## Table of maximum gap near the Fermi level and substitution energy for silicon-doped crystals

The following maximum gap near the Fermi level and substitution energy of 8 silicon-doped crystals were calculated with GPAW 26.7.0 at the PBE level.

```
crystal,crystal structure,defect,max. gap near the Fermi level (eV),substitution energy (eV)
Sb2Te2S,–,"Si-doped, sheet, cell of 30 atoms",0.42,1.023
Al2GaAs3,P3m1,"Si-doped, cell of 48 atoms",0.61,1.290
BP,wurtzite,"Si-doped, cell of 36 atoms",0.89,1.621
AlIn3O6,R3,"Si-doped, cell of 40 atoms",1.37,1.813
ScAlN2,R-3m,"Si-doped, cell of 28 atoms",0.81,1.886
Al3B2As3P2,R3m,"Si-doped, cell of 30 atoms",0.43,2.191
ZrHf3O8,Pmm2,"Si-doped, cell of 24 atoms",3.95,2.937
Al2O3,R-3,"Si-doped, cell of 40 atoms",4.51,5.069
```

Where the maximum gap near the Fermi level is larger, the substitution energy is mostly higher too. Compare Si-doped BP with Si-doped Al3B2As3P2: the maximum gap near the Fermi level is 0.89 eV against 0.43 eV, while the substitution energy is 1.621 eV against 2.191 eV, so the substitution energy of Si-doped BP is lower despite its larger maximum gap near the Fermi level.

The substitution energy ranges from 1.023 eV for Si-doped Sb2Te2S to 5.069 eV for Si-doped Al2O3. The 3 crystals that contain oxygen have a mean substitution energy of 3.273 eV, the others one of 1.602 eV.

Defect energies are given for neutral defects, with atoms exchanged with the pure elements.